The table lists basal-plane product of resistivity and mean free path and Drude plasma energy for 11 crystals that contain nitrogen, calculated with PBE in VASP 6.6.1.

```
crystal   structure  basal-plane product of resistivity and mean free path (×10⁻¹⁶ Ω m²)  Drude plasma energy (eV)
HfNb2N3      I4/mmm                                                                 5.26                       7.6
TiNb2CN2      P-3m1                                                                 6.63                       7.3
HfNb2CN2      P-3m1                                                                 7.35                       7.0
Zr2NbCN2       P3m1                                                                 9.20                       6.3
Hf2CN          R-3m                                                                10.23                       6.8
Ta2MoN3         P-6                                                                12.43                       4.0
Hf2TiC2N       P3m1                                                                12.70                       4.9
NbVN2          P3m1                                                                15.20                       3.1
TiMoN         I-4m2                                                                18.29                       2.9
Ba2N           R-3m                                                                25.23                       2.1
ZrNbCN         P3m1                                                                30.98                       3.5
```

Basal-plane product of resistivity and mean free path is largest for ZrNbCN, at 30.98 ×10⁻¹⁶ Ω m², and smallest for HfNb2N3, at 5.26 ×10⁻¹⁶ Ω m². A larger basal-plane product of resistivity and mean free path generally goes with a lower Drude plasma energy, though not in every case. An exception: ZrNbCN has a larger basal-plane product of resistivity and mean free path than TiMoN (30.98 ×10⁻¹⁶ Ω m², 18.29 ×10⁻¹⁶ Ω m²), while its Drude plasma energy of 3.5 eV is higher than the 2.9 eV of TiMoN. Averaged over the 4 crystals that contain hafnium, basal-plane product of resistivity and mean free path is 8.88 ×10⁻¹⁶ Ω m². Over the remaining crystals it is 16.85 ×10⁻¹⁶ Ω m².